Below are density of states near the Fermi level and mean nearest-neighbour distance for 14 sheets that contain tellurium, as obtained from calculations with r2SCAN+rVV10 in VASP.

| crystal | form | DOS within 0.2 eV of the Fermi level (states/eV per atom) | mean nearest-neighbour distance (Å) |
|---|---|---|---|
| ReTeS | single layer | 0.864 | 2.50 |
| GeTeSe | single layer | 0.527 | 2.65 |
| ZrMoTe2Se2 | 2 layers | 0.525 | 2.66 |
| ZrHfSn2Te8 | single layer | 0.287 | 2.90 |
| HfTaTe4 | single layer | 0.503 | 2.82 |
| Nb2TeS3 | single layer | 0.761 | 2.53 |
| TaTe2 | single layer | 0.891 | 2.80 |
| ReTeSe | single layer | 0.666 | 2.59 |
| NbTe2 | single layer | 0.978 | 2.81 |
| TaTeSe | single layer | 0.840 | 2.66 |
| SnTeS | single layer | 0.295 | 2.72 |
| PtTe | 2 layers | 0.441 | 2.60 |
| HfTaTe2S2 | single layer | 0.463 | 2.60 |
| Ti2Te2C | single layer | 0.824 | 2.38 |

Density of states near the Fermi level and mean nearest-neighbour distance show no consistent connection in these data. Mean density of states near the Fermi level: 0.418 states/eV per atom for the 3 crystals that contain hafnium, 0.692 states/eV per atom for the remaining ones. The density of states near the Fermi level ranges from 0.287 states/eV per atom for ZrHfSn2Te8 to 0.978 states/eV per atom for NbTe2.